The table collects calculated densities of states near the Fermi level for 16 crystals that contain phosphorus. The method was PBEsol, and the program FLEUR. Before these calculations, the structures were relaxed with r2SCAN. Note the difference in kind: the mean atomic mass comes from the formula, not from the calculations.

\begin{tabular}{lrrr}
\hline
crystal & structure & DOS within 0.2 eV of the Fermi level (states/eV per atom) & mean atomic mass (u) \\
\hline
MgGeP2 & R-3m & 0.494 & 40 \\
Mg3Cu3P4 & P-43m & 0.488 & 39 \\
In3AsP2 & P-3m1 & 0.485 & 80 \\
Ta2ReMoP4 & P3m1 & 0.418 & 96 \\
Sc2PSe & R-3m & 0.399 & 50 \\
Ta2NbP3 & P-62m & 0.361 & 91 \\
Sc2TlP3 & P-6m2 & 0.311 & 65 \\
CrP2 & C2/m & 0.248 & 38 \\
BSbAsP & R3m & 0.234 & 60 \\
Zn3AsP & Cmme & 0.194 & 60 \\
Hg2PCl & P3m1 & 0.160 & 117 \\
HfCu2P2 & P-3m1 & 0.132 & 74 \\
In2PN & R3m & 0.124 & 69 \\
LaP & NiAs type & 0.100 & 85 \\
Ga2PN & P3m1 & 0.081 & 46 \\
In2BAsP2 & I-4m2 & 0.052 & 63 \\
\hline
\end{tabular}

Ordering the crystals by density of states near the Fermi level does not bring any evident order to their mean atomic mass. Of all the crystals listed, MgGeP2 has the highest density of states near the Fermi level (0.494 states/eV per atom) and In2BAsP2 the lowest (0.052 states/eV per atom). A similar density of states near the Fermi level does not mean a similar mean atomic mass. For Mg3Cu3P4 the values are 0.488 states/eV per atom and 39 u, for In3AsP2 they are 0.485 states/eV per atom and 80 u.